### Calculated density and volume per atom for crystals of space group Pm-3n

Using the unnamed code with PBEsol, the density and volume per atom were calculated for 7 crystals of space group Pm-3n. The table below shows what came out. Unlike the other columns, the mean atomic mass needs no calculation of this kind. We can work it out from the formula alone.

```
crystal  density (g/cm³)  mean atomic mass (u)  volume per atom (Å³)
Ir                  21.8                192.22                  14.6
Hf                  13.8                178.49                  21.4
W3O                 16.7                141.88                  14.1
Si                   3.2                 28.09                  14.4
Ni                   9.2                 58.69                  10.6
Te                   7.7                127.60                  27.4
Cr3Ru                8.9                 64.26                  11.9
```

Among these crystals, the density is highest for Ir, where it reaches 21.8 g/cm³. It is lowest for Si, at 3.2 g/cm³. In this table, a higher density mostly comes with a higher mean atomic mass. We should read this as a tendency, since not every pair of crystals follows it. Ni does not follow this pattern. Its density of 9.2 g/cm³ is higher than the 7.7 g/cm³ of Te, yet its mean atomic mass, 58.69 u, is lower than that of Te (127.60 u). Why is Te the less dense of the two, even though its atoms are heavier? The answer is the room they take up. The volume per atom is 27.4 Å³ for Te, against 10.6 Å³ for Ni. Density is the mean atomic mass divided by the volume per atom, so the extra room more than makes up for the heavier atoms.